**Results for crystals of space group Pbam: net spin moment per atom and band gap on the k-point mesh**

We calculated the net spin moment per atom and band gap on the k-point mesh of 10 crystals of space group Pbam with PBE+U in VASP and give the results in the table. A gap below 0.1 eV counts as zero.

| crystal | net moment per atom (μB) | gap on the k-point mesh (eV) |
|---|---|---|
| Gd5Al2Sb6 | 2.88 | 0.0 |
| V2Ga2Bi2O9 | 0.00 | 1.6 |
| Eu2Sc2Ni7Ge2 | 1.09 | 0.0 |
| Sr3Eu2Sn2P6 | 1.08 | 0.1 |
| K2FeNiF6 | 0.00 | 3.6 |
| Ba2Cr2O5 | 0.00 | 1.0 |
| GdCrB4 | 0.00 | 0.0 |
| Mn4Sb2O9 | 1.07 | 0.0 |
| GdRuB4 | 1.17 | 0.0 |
| V2Al4O9 | 0.00 | 2.1 |

The 3 crystals that contain gadolinium have a mean net spin moment per atom of 1.35 μB, the others one of 0.46 μB. Crystals with a larger net spin moment per atom mostly have a smaller band gap on the k-point mesh, though not in every case. One case against the tendency: Sr3Eu2Sn2P6 has a net spin moment per atom of 1.08 μB and GdCrB4 one of 0.00 μB, but the band gap on the k-point mesh of Sr3Eu2Sn2P6 (0.1 eV) is larger than that of GdCrB4 (0.0 eV). A calculation of this type cannot show that a crystal can be made. Several of the crystals here are so far only on paper.